## Calculated net spin moments per atom: crystals that contain manganese

The table below collects the net spin moments per atom for 6 crystals that contain manganese, computed with AM05+U in VASP. Before any of these calculations, the crystal structures had been relaxed with PBE, which is another method. Mean atomic mass is different: there is no calculation behind it, just the chemical formula.

```
crystal,mean atomic mass (u),net moment per atom (μB)
Mn2ZnCdSe4 (Pm),75.44,0.000
MnIn2O4 (spinel),49.80,0.000
Sc2MnS4 (spinel),39.01,0.714
SrMnF4 (I4/mcm),36.43,0.833
CaMnF4 (I4/mcm),28.50,0.833
MnFeC2O6 (R-3),23.08,0.900
```

On the whole, mean atomic mass and net spin moment per atom pull in opposite directions, in the sense that crystals whose mean atomic mass is higher mostly have a smaller net spin moment per atom.